This table collects calculated values for 12 films with (100) faces. The properties shown are work function and density of states near the Fermi level, and every value comes from PBE calculations in CP2K. Before these calculations, the crystal structures had been relaxed with PBEsol.

| crystal | crystal structure | film | work function (eV) | DOS within 0.2 eV of the Fermi level (states/eV per atom) |
|---|---|---|---|---|
| Nb2C(100) | Pnma | 10.9 Å | 3.33 | 0.693 |
| Hf2Cu(100) | I4/mmm | 4.7 Å | 3.60 | 1.466 |
| TiNbCu2(100) | P2/m | 9.6 Å | 3.79 | 1.077 |
| HfTiSi2(100) | Pmn2_1 | 7.4 Å | 3.83 | 0.591 |
| YCo2Ge2(100) | I4/mmm | 7.8 Å | 4.07 | 0.836 |
| MnFeNi3(100) | – | 7 Å, Mn at the surface | 4.23 | 0.859 |
| GaPt2Sb(100) | Pmn2_1 | 3.8 Å | 4.29 | 0.581 |
| VWMoSi6(100) | Fmm2 | 9.0 Å | 4.31 | 0.686 |
| PtSnTe4(100) | C2/m | 16.4 Å | 4.42 | 0.398 |
| Ta5Al6Ga9(100) | – | 10 Å, Al at the surface | 4.56 | 0.404 |
| CoPdSi2(100) | P2_1 | 4.6 Å | 4.73 | 0.534 |
| Pt2SiGe(100) | Pmma | 9.8 Å | 4.81 | 0.192 |

Comparing any two crystals in the table, the one with the higher density of states near the Fermi level will usually have the smaller work function. This is a general pattern rather than a rule without exceptions. We can see an exception when we compare TiNbCu2(100) with Nb2C(100). TiNbCu2(100) has the higher density of states near the Fermi level (1.077 states/eV per atom against 0.693 states/eV per atom), and yet its work function of 3.79 eV is larger than the 3.33 eV of Nb2C(100). Let us look at one more case that does not follow the pattern. For MnFeNi3(100) the density of states near the Fermi level is 0.859 states/eV per atom and for HfTiSi2(100) it is 0.591 states/eV per atom, so MnFeNi3(100) has the higher density of states near the Fermi level. Even so, its work function of 4.23 eV is larger than the value of 3.83 eV for HfTiSi2(100). We can split the table into two groups. The 3 crystals that contain platinum have an average density of states near the Fermi level of 0.390 states/eV per atom, and the other crystals average 0.794 states/eV per atom.